The following table contains 6 crystals of space group P-3m1 that contain antimony. For each, the longitudinal speed of sound, shear modulus, band gap and density were computed with r2SCAN in VASP 6.6.1.

| crystal | longitudinal speed of sound (km/s) | shear modulus (GPa) | band gap (eV) | density (g/cm³) |
|---|---|---|---|---|
| YbMg2Sb2 | 4.00 | 32 | 1.1 | 5.511 |
| CaMg2Sb2 | 4.62 | 29 | 1.2 | 3.868 |
| Al2SbAs | 4.78 | 28 | 0.0 | 5.026 |
| CaCd2Sb2 | 3.57 | 22 | 0.5 | 5.820 |
| SrCd2Sb2 | 3.43 | 21 | 0.3 | 5.976 |
| Mg3Sb2 | 4.24 | 19 | 0.6 | 4.015 |

Crystals with a higher density tend to have a lower longitudinal speed of sound, although the relation is not strict. One departure from the trend concerns Al2SbAs and CaMg2Sb2. With a density of 5.026 g/cm³, Al2SbAs lies above CaMg2Sb2 at 3.868 g/cm³, but its longitudinal speed of sound, 4.78 km/s, is higher than that of CaMg2Sb2, 4.62 km/s. No crystal in the table exceeds the longitudinal speed of sound of Al2SbAs, which is 4.78 km/s, and none falls below that of SrCd2Sb2, which is 3.43 km/s.